## Table of mean nearest-neighbour distance and density for crystals that contain molybdenum

SevenNet-l3i5 calculations in SevenNet gave the mean nearest-neighbour distance and density listed here for 10 crystals that contain molybdenum. The mean atomic mass was not calculated but followed from the formula.

```
crystal,mean nearest-neighbour distance (Å),mean atomic mass (u),density (g/cm³)
WMoO6 (P4/nmm),1.8465,47,5.34
NbMoCN (Pmn2_1),2.1713,54,8.29
Co7Mo6 (R-3m),2.4778,76,9.88
Ni2Mo (Immm),2.5581,71,9.51
MoSnH2O6 (R-3),1.5741,31,5.58
TiMoN (C2),2.0651,53,7.19
ReWMo2O12 (I4mm),1.8440,47,5.46
WMoO6 (P4/n),1.8470,47,5.41
TaWMo2As2P2 (Pmm2),2.4873,96,10.07
ReMoTeO9 (Amm2),1.8456,46,4.86
```

A tendency showed between density and mean atomic mass: the two mostly rose together. Against this tendency, MoSnH2O6 had a higher density than WMoO6 (P4/nmm) (5.58 g/cm³ and 5.34 g/cm³) but a lower mean atomic mass (31 u and 47 u).

Even though its atoms were heavier, WMoO6 (P4/nmm) was less dense than MoSnH2O6. The reason was the larger volume per atom of WMoO6 (P4/nmm), 14.6 Å³ compared with 9.3 Å³, since density equals mean atomic mass over volume per atom. In density, the table spanned 4.86 g/cm³ (ReMoTeO9) to 10.07 g/cm³ (TaWMo2As2P2). Averaged over the 5 crystals that contain oxygen, the density was 5.33 g/cm³. For the rest it was 8.99 g/cm³.